For 12 crystals with the cubic Laves structure, the phonon-limited resistivity at 300 K and lattice parameter a were calculated with r2SCAN using the unnamed code, and the results are given in the following table. Unlike the other columns, the mean atomic mass was taken from the formula rather than calculated.

```json
[
  {"crystal": "YIr2", "mean atomic mass (u)": 157.78, "resistivity from phonons at 300 K (μΩ cm)": 74.4, "a (Å)": 7.54},
  {"crystal": "HfZn2", "mean atomic mass (u)": 103.08, "resistivity from phonons at 300 K (μΩ cm)": 55.3, "a (Å)": 7.28},
  {"crystal": "LaMg2", "mean atomic mass (u)": 62.51, "resistivity from phonons at 300 K (μΩ cm)": 53.4, "a (Å)": 8.79},
  {"crystal": "LaIr2", "mean atomic mass (u)": 174.45, "resistivity from phonons at 300 K (μΩ cm)": 53.1, "a (Å)": 7.70},
  {"crystal": "LaAl2", "mean atomic mass (u)": 64.29, "resistivity from phonons at 300 K (μΩ cm)": 51.2, "a (Å)": 8.13},
  {"crystal": "LaNi2", "mean atomic mass (u)": 85.43, "resistivity from phonons at 300 K (μΩ cm)": 33.6, "a (Å)": 7.31},
  {"crystal": "SrPt2", "mean atomic mass (u)": 159.26, "resistivity from phonons at 300 K (μΩ cm)": 27.0, "a (Å)": 7.82},
  {"crystal": "CaPt2", "mean atomic mass (u)": 143.41, "resistivity from phonons at 300 K (μΩ cm)": 26.5, "a (Å)": 7.65},
  {"crystal": "YNi2", "mean atomic mass (u)": 68.76, "resistivity from phonons at 300 K (μΩ cm)": 23.8, "a (Å)": 7.12},
  {"crystal": "V2W", "mean atomic mass (u)": 95.24, "resistivity from phonons at 300 K (μΩ cm)": 15.8, "a (Å)": 6.96},
  {"crystal": "ZrW2", "mean atomic mass (u)": 152.97, "resistivity from phonons at 300 K (μΩ cm)": 11.5, "a (Å)": 7.63},
  {"crystal": "HfW2", "mean atomic mass (u)": 182.06, "resistivity from phonons at 300 K (μΩ cm)": 10.6, "a (Å)": 7.59}
]
```

Within this table, the lattice parameter a showed no consistent dependence on the phonon-limited resistivity at 300 K. Splitting the table gave a mean phonon-limited resistivity at 300 K of 12.6 μΩ cm for the 3 crystals that contain tungsten and of 44.3 μΩ cm for the others. No crystal in the table exceeded YIr2 in phonon-limited resistivity at 300 K (74.4 μΩ cm), and none fell below HfW2 (10.6 μΩ cm).